**Computed elastic constant C11, elastic constant C12 and density across crystals of space group P-6m2**

This brief covers 9 crystals of space group P-6m2. Their elastic constant C11, elastic constant C12 and density were calculated with PET-OMAD-S, run in UPET.

<table>
<tr><th>crystal</th><th>C11 (GPa)</th><th>C12 (GPa)</th><th>density (g/cm³)</th></tr>
<tr><td>CaLiY6</td><td>51.36</td><td>22.31</td><td>3.93</td></tr>
<tr><td>AgAu2Sn</td><td>85.13</td><td>88.37</td><td>12.19</td></tr>
<tr><td>LuMg6Hf</td><td>89.07</td><td>37.74</td><td>4.66</td></tr>
<tr><td>SiGe</td><td>140.82</td><td>49.15</td><td>3.94</td></tr>
<tr><td>La2AgPtGe2</td><td>164.43</td><td>79.80</td><td>8.95</td></tr>
<tr><td>TiTaAg2</td><td>207.67</td><td>154.14</td><td>11.03</td></tr>
<tr><td>GaIr2As</td><td>212.96</td><td>183.84</td><td>13.65</td></tr>
<tr><td>Zr3HfN4</td><td>432.98</td><td>145.86</td><td>9.07</td></tr>
<tr><td>HfNbV2N4</td><td>509.43</td><td>176.15</td><td>9.26</td></tr>
</table>

- Values of density range from 3.93 g/cm³ for CaLiY6 to 13.65 g/cm³ for GaIr2As.
- Where the density is higher, the elastic constant C12 is mostly higher too.
- For AgAu2Sn and HfNbV2N4 the order is different: AgAu2Sn has the higher density (12.19 g/cm³ versus 9.26 g/cm³), while its elastic constant C12 (88.37 GPa) is lower than that of HfNbV2N4 (176.15 GPa).
- La2AgPtGe2 and Zr3HfN4 have nearly the same density (8.95 g/cm³ and 9.07 g/cm³) but clearly different elastic constant C12: 79.80 GPa against 145.86 GPa.